This table gives the band gap, density and mean nearest-neighbour distance of 9 crystals that contain potassium. The figures were calculated, using PBEsol within the unnamed code. The mean atomic mass in the table is not a calculated result. It follows directly from the chemical formula. Bear in mind that such calculations say nothing about whether each of these crystals can be made. Some are known only on paper.

| crystal | structure | band gap (eV) | density (g/cm³) | mean nearest-neighbour distance (Å) | mean atomic mass (u) |
|---|---|---|---|---|---|
| KNbO3 | cubic perovskite | 1.5 | 4.7 | 2.16 | 36.0 |
| KScZr2O6 | P4/mmm | 1.7 | 4.5 | 2.18 | 36.2 |
| CsKNb2O6 | P4/mmm | 1.4 | 5.7 | 2.19 | 45.4 |
| KAlGe | P4/nmm | 0.0 | 3.1 | 2.85 | 46.2 |
| K4MoPbCl12 | R-3m | 0.0 | 3.0 | 2.68 | 49.2 |
| RbKBi2F8 | P2/m | 4.6 | 5.5 | 2.38 | 57.9 |
| K4Se5S | Cm | 0.7 | 3.3 | 2.69 | 58.3 |
| CsKAgSbCl6 | F-43m | 1.1 | 3.5 | 2.85 | 61.4 |
| KGdTe2 | R-3m | 0.7 | 5.4 | 3.19 | 112.9 |

As a general trend, a crystal with a larger mean nearest-neighbour distance tends to have a higher mean atomic mass too. Compare KAlGe with RbKBi2F8. The mean nearest-neighbour distance is 2.85 Å for KAlGe and 2.38 Å for RbKBi2F8, so KAlGe has the larger mean nearest-neighbour distance, but its mean atomic mass is lower: 46.2 u against 57.9 u. The largest mean nearest-neighbour distance in the table belongs to KGdTe2, at 3.19 Å, and the smallest to KNbO3, at 2.16 Å.